# The substitution energy, change in volume per atom and distance to the site's neighbours of iridium-doped crystals

We calculate the substitution energy, change in volume per atom and distance to the site's neighbours of 12 iridium-doped crystals with SevenNet-l3i5 in SevenNet 0.13.0, and the following table reports the results.

| crystal | crystal structure | defect | substitution energy (eV) | change in volume (%) | mean distance to neighbours (Å) |
|---|---|---|---|---|---|
| Al2Ru | I4/mmm | Ir-doped, −0.5% biaxial strain in the (001) plane, cell of 27 atoms | -0.427 | 0.006 | 2.80 |
| Co | fcc | Ir-doped, cell of 27 atoms | 0.080 | 1.668 | 2.53 |
| Co3Ru | P6_3/mmc | Ir-doped, cell of 24 atoms | -0.140 | 0.372 | 2.55 |
| Ta2O5 | Cmmm | Ir-doped, cell of 28 atoms | 8.475 | -0.758 | 1.97 |
| TaNO | C2/m | Ir-doped, cell of 36 atoms | 6.763 | -0.486 | 2.02 |
| Cu2ZnSnSe4 | I-4 | Ir-doped, cell of 40 atoms | 2.270 | 0.553 | 2.41 |
| Ru | fcc | Ir-doped, cell of 27 atoms | -0.271 | 0.102 | 2.71 |
| AlRu | CsCl type | Ir-doped, cell of 32 atoms | -0.825 | 0.025 | 2.63 |
| Cu3Pt | Cu3Au type | Ir-doped, cell of 32 atoms | 1.442 | 0.099 | 2.63 |
| Hf4Co7Ge6 | Im-3m | Ir-doped, cell of 34 atoms | -0.193 | 1.352 | 2.57 |
| Ni3Pt | Cu3Au type | Ir-doped, cell of 32 atoms | 0.478 | -0.562 | 2.55 |
| CuInS2 | I-42d | Ir-doped, cell of 32 atoms | 2.282 | 0.538 | 2.27 |

For the change in volume per atom, Ir-doped Co marks the upper end of the table at 1.668 %, and Ir-doped Ta2O5 marks the lower end at -0.758 %. In this table the change in volume per atom and the substitution energy show no clear relation. Averaged over the 3 crystals that contain cobalt, the change in volume per atom is 1.131 %. For the rest of the table it is -0.054 %. The calculations treat the defects as neutral and take the pure elements as the source and sink of the exchanged atoms.